### Crystals of three elements: calculated densities of states near the Fermi level

The following values of densities of states near the Fermi level for 11 crystals of three elements are calculated, not measured. The calculations used optB88-vdW as implemented in VASP. Before these calculations, the structures had been relaxed using rev-vdW-DF2. The mean atomic mass given for each crystal follows from its formula alone.

```
crystal          mean atomic mass (u)  DOS within 0.2 eV of the Fermi level (states/eV per atom)
NbPI (P-6m2)                       84                                                      0.979
WBiBr (P-6m2)                     158                                                      0.854
WSbBr (P-6m2)                     129                                                      0.785
ReMoTe4 (P-6m2)                   132                                                      0.668
NbWTe4 (P-6m2)                    131                                                      0.573
TaWTe4 (P-6m2)                    146                                                      0.533
ZrTiTe4 (P-3m1)                   108                                                      0.409
HfTiTe4 (P-3m1)                   123                                                      0.393
PdPtS4 (P2/m)                      72                                                      0.212
Ge2SeS3 (P3m1)                     53                                                      0.166
GaCCl (P-3m1)                      39                                                      0.121
```

- There is a broad tendency for the density of states near the Fermi level and the mean atomic mass to rise together, with some exceptions.
- NbPI does not follow this pattern: its density of states near the Fermi level is higher than that of TaWTe4 (0.979 states/eV per atom against 0.533 states/eV per atom), yet its mean atomic mass is lower (84 u against 146 u).
- The density of states near the Fermi level is highest for NbPI, at 0.979 states/eV per atom, and lowest for GaCCl, at 0.121 states/eV per atom.
- Splitting the table, the 4 crystals that contain tungsten give a mean density of states near the Fermi level of 0.686 states/eV per atom, while the others give 0.421 states/eV per atom.